Table of density, volume per atom and formation energy for crystals that contain gold

Below are the density, volume per atom and formation energy of 10 crystals that contain gold. Each value was computed with PBEsol in the unnamed plane-wave code.

```
crystal	structure	density (g/cm³)	volume per atom (Å³)	formation energy (eV/atom)
Rb2Au2IBr5	P1	5.409	33.502	-0.9569
V4InAuSe8	F-43m	6.311	21.564	-0.5378
Au2Pb3O5F2	I4/mmm	10.214	15.357	-0.7903
AlAu	P2_1/m	11.024	16.867	-0.4290
ThCoAu	P6_3/mmc	13.268	20.356	-0.2906
Th2AlAu3	P-6m2	13.653	21.933	-0.6622
In3Au12Sb	Fmm2	16.167	18.166	-0.0979
CoAu4	I4/m	17.723	15.868	0.1573
TiAu4Pt4	Cm	18.850	15.818	-0.3040
Au4Pt	Immm	19.706	16.566	0.0238
```

As a rule, a higher formation energy goes with a higher density, though not in every case. The tendency does not hold for AlAu and Th2AlAu3. The formation energy of AlAu, -0.4290 eV/atom, is higher than that of Th2AlAu3, -0.6622 eV/atom, but its density, 11.024 g/cm³, is lower than the 13.653 g/cm³ of Th2AlAu3. The formation energy ranges from -0.9569 eV/atom for Rb2Au2IBr5 to 0.1573 eV/atom for CoAu4.